The table lists the formation energy and volume per atom of 14 crystals of space group Cmm2, calculated with MACE-MPA-0+D3(BJ) in MACE 0.3.16. The mean atomic masses were not computed but derived from the formulas.

| crystal | mean atomic mass (u) | formation energy (eV/atom) | volume per atom (Å³) |
|---|---|---|---|
| ZnCd3Te2Se2 | 101.97 | −0.4624 | 30.1 |
| MgCd3Se2S2 | 72.95 | −0.8070 | 26.3 |
| ZnCd3Se2S2 | 78.08 | −0.6561 | 25.4 |
| Sr2Ca2As2O | 60.18 | −1.7569 | 24.8 |
| NbCu3Se2S2 | 63.20 | −0.5199 | 20.9 |
| VCu3Se2S2 | 57.96 | −0.5076 | 19.7 |
| Li2TeO3 | 31.58 | −1.7489 | 13.5 |
| ZrHfSn2O8 | 52.93 | −2.7468 | 12.6 |
| ZrHfGe2O8 | 45.25 | −2.6852 | 11.1 |
| HfGe2SnO8 | 47.54 | −2.3075 | 10.9 |
| SiGeSn2O8 | 38.84 | −2.0948 | 10.4 |
| ZrHfSi2O8 | 37.82 | −3.1354 | 10.1 |
| SiGe2SnO8 | 35.00 | −2.0909 | 9.8 |
| Si2GeSnO8 | 31.29 | −2.3281 | 9.4 |

ZnCd3Te2Se2 and ZrHfSi2O8 mark the two ends of the range in formation energy, with −0.4624 eV/atom and −3.1354 eV/atom. In general, the formation energy increases with the volume per atom, though not in every case.

The trend does not always hold. ZrHfSn2O8 has a larger volume per atom than SiGe2SnO8 (12.6 Å³ against 9.8 Å³), yet its formation energy is lower: −2.7468 eV/atom compared with −2.0909 eV/atom. Down the group, the formation energy does not change in one direction: ZrHfSi2O8 −3.1354 eV/atom, ZrHfGe2O8 −2.6852 eV/atom, ZrHfSn2O8 −2.7468 eV/atom.